**Data brief: maximum atomic spin moment, gap between filled and empty levels and substitution energy of point defects in crystals that contain silicon**

Below are 12 point defects in crystals that contain silicon with their maximum atomic spin moment, gap between filled and empty levels and substitution energy. All values were calculated with r2SCAN using VASP.

```
crystal,crystal structure,defect,max. spin moment of an atom (μB),gap between filled and empty levels (eV),substitution energy (eV)
MgZnSiO4,Imma,"B-doped, cell of 56 atoms",0.103,0.00,3.9
SiS2,I-42d,"Cu-doped, cell of 24 atoms",0.161,0.00,4.2
Mg2SiO4,P-3m1,"Ga-doped, cell of 42 atoms",0.190,0.06,5.9
Si3SnC4,P-43m,"B-doped, cell of 32 atoms",0.211,0.14,1.6
SiO2,C2/c,"Bi-doped, cell of 24 atoms",0.237,0.70,7.9
SrSiO3,cubic perovskite,"H-doped, cell of 40 atoms",0.257,0.92,5.9
Si2SnN4,P2_1/m,"B-doped, cell of 28 atoms",0.264,0.00,3.4
Zn4SiSnO8,F-43m,"N-doped, cell of 56 atoms",0.396,0.00,4.8
Si3N4,P6_3/m,"Cd-doped, cell of 42 atoms",0.484,0.00,8.8
SiC,P6_3mc,"Nb-doped, cell of 32 atoms",0.628,0.00,3.4
Cu2SiS3,Cc,"V-doped, cell of 36 atoms",1.421,0.14,-0.9
KAlSiO4,P6_3,"Fe-doped, cell of 42 atoms",3.327,0.00,6.8
```

Values of maximum atomic spin moment range from 0.103 μB for B-doped MgZnSiO4 to 3.327 μB for Fe-doped KAlSiO4. The maximum atomic spin moment does not follow the gap between filled and empty levels in any clear way here.

Defect energies are for neutral defects, with atoms exchanged with the pure elements.